### Results for crystals of three elements: effective electron mass, density and effective hole mass

Using VASP 6.6.1 with rev-vdW-DF2, we computed effective electron mass, density and effective hole mass for 8 crystals of three elements. The values follow.

| crystal | electron mass (mₑ) | density (g/cm³) | hole mass (mₑ) |
|---|---|---|---|
| HfPtS4 (P2/m) | 0.4 | 6.840 | 0.6 |
| W3MoO8 (Imm2) | 0.6 | 9.266 | 0.5 |
| BiSCl (Pnma) | 0.8 | 5.957 | 0.7 |
| In4Se3S (P1) | 0.2 | 5.811 | 0.3 |
| WMoSe4 (P-6m2) | 0.5 | 8.021 | 0.9 |
| In2SeS (P-6m2) | 0.1 | 4.984 | 0.1 |
| MgPbO2 (Amm2) | 0.4 | 7.591 | 0.8 |
| Sn3Se4S2 (P-3m1) | 0.3 | 5.397 | 0.5 |

The density spans from 4.984 g/cm³ for In2SeS to 9.266 g/cm³ for W3MoO8. Broadly, a crystal with a larger effective electron mass also has a higher density. One case against the tendency is BiSCl versus WMoSe4: effective electron mass 0.8 mₑ against 0.5 mₑ, but density 5.957 g/cm³ against 8.021 g/cm³, so the density of BiSCl is lower. Mean density: 5.798 g/cm³ for the 5 crystals that contain sulfur, 8.293 g/cm³ for the others.